Calculated change in volume per atom and distance to the site's neighbours for 16 point defects in crystals that contain arsenic. Method: PET-OMAD-S+D3(BJ). Code: UPET 0.3.1.

| crystal | crystal structure | defect | change in volume (%) | mean distance to neighbours (Å) |
|---|---|---|---|---|
| AlIn6As5P2 | Cm | 16.7% Pb | 2.41 | 2.71 |
| Al3BAs4 | Amm2 | Zn-doped, cell of 32 atoms | 2.28 | 2.47 |
| GaBAs2 | R3m | Sn-doped, cell of 28 atoms | 2.10 | 2.51 |
| Mg3AsP | Pmm2 | Sb-doped, cell of 30 atoms | 2.09 | 2.75 |
| Al4AsP3 | R3m | Sn-doped, cell of 32 atoms | 1.49 | 2.58 |
| Al2AsP | Cm | 5.56% Cd | 1.07 | 2.53 |
| In7SbAs6 | I-4m2 | 14.3% Sn | 0.99 | 2.71 |
| AlInAs2 | P3m1 | Mg-doped, cell of 36 atoms | 0.79 | 2.57 |
| GaAs | Cmc2_1 | Ge-doped, +1% biaxial strain in the (10-10) plane, cell of 32 atoms | 0.00 | 2.40 |
| AlAs | wurtzite | 12.5% Zn | -0.05 | 2.42 |
| GaIn3AsP3 | Cm | Cd-doped, cell of 32 atoms | -0.13 | 2.50 |
| Al4InAs2P3 | Imm2 | Zn-doped, cell of 30 atoms | -0.21 | 2.35 |
| AlGa2SbAs2 | P3m1 | 12.5% Zn | -0.57 | 2.50 |
| GaIn2As3 | I-4m2 | P-doped, cell of 30 atoms | -0.75 | 2.45 |
| Al2Ga3SbAs4 | R3m | P-doped, cell of 30 atoms | -0.80 | 2.38 |
| Ga3As2P | P3m1 | C-doped, cell of 24 atoms | -3.87 | 2.04 |

AlIn6As5P2 with 16.7% Pb has the largest change in volume per atom in the table, 2.41 %. C-doped Ga3As2P has the smallest, -3.87 %. Trend: larger distance to the site's neighbours, larger change in volume per atom. It holds for most rows, not all. Not all pairs follow. For In7SbAs6 with 14.3% Sn, distance to the site's neighbours is 2.71 Å and change in volume per atom is 0.99 %. For Zn-doped Al3BAs4, distance to the site's neighbours is 2.47 Å and change in volume per atom is 2.28 %. So the larger distance to the site's neighbours comes with the smaller change in volume per atom here. Distance to the site's neighbours is almost equal for Zn-doped Al3BAs4 and P-doped GaIn2As3, at 2.47 Å and 2.45 Å. But change in volume per atom is 2.28 % for Zn-doped Al3BAs4 and -0.75 % for P-doped GaIn2As3. Average change in volume per atom: -0.57 % over the 7 crystals that contain gallium, 1.21 % over all others.